### Table of effective hole mass and effective electron mass, crystals that contain sulfur

Set: 9 crystals that contain sulfur. Quantities: effective hole mass and effective electron mass. Source: PBE+D3 calculations in SIESTA 5.4.2. Mean atomic mass comes from the formula, not from the calculations.

<table>
<tr><th>crystal</th><th>structure</th><th>mean atomic mass (u)</th><th>hole mass (mₑ)</th><th>electron mass (mₑ)</th></tr>
<tr><td>SiS2</td><td>Ibam</td><td>30.7</td><td>1.57</td><td>0.938</td></tr>
<tr><td>CsRb3Ga4S8</td><td>C2</td><td>57.8</td><td>1.73</td><td>0.317</td></tr>
<tr><td>Ba3In2S3O3</td><td>Imm2</td><td>71.4</td><td>4.79</td><td>0.416</td></tr>
<tr><td>Zn2HgS3</td><td>P6_3mc</td><td>71.3</td><td>0.38</td><td>0.128</td></tr>
<tr><td>ZnS</td><td>zinc blende</td><td>48.7</td><td>0.38</td><td>0.179</td></tr>
<tr><td>BaS</td><td>rock salt</td><td>84.7</td><td>0.55</td><td>0.404</td></tr>
<tr><td>Ga2SeS</td><td>P6_3mc</td><td>62.6</td><td>0.31</td><td>0.150</td></tr>
<tr><td>Na3AsS4</td><td>P-42_1c</td><td>34.0</td><td>0.97</td><td>0.582</td></tr>
<tr><td>Na6AsPS8</td><td>P-4</td><td>31.3</td><td>0.99</td><td>0.588</td></tr>
</table>

The effective hole mass is largest for Ba3In2S3O3 and smallest for Ga2SeS. The two values are 4.79 mₑ and 0.31 mₑ. A larger effective electron mass usually goes with a larger effective hole mass in this table.

The trend fails for Na3AsS4 against CsRb3Ga4S8. Effective electron mass: 0.582 mₑ and 0.317 mₑ. Effective hole mass: 0.97 mₑ and 1.73 mₑ. The effective hole mass of Na3AsS4 is smaller despite the larger effective electron mass. Likewise, SiS2 does not follow the tendency when set against Ba3In2S3O3. Its effective electron mass is 0.938 mₑ, while Ba3In2S3O3 has 0.416 mₑ. So SiS2 has the larger effective electron mass. Its effective hole mass of 1.57 mₑ is still smaller than the 4.79 mₑ of Ba3In2S3O3.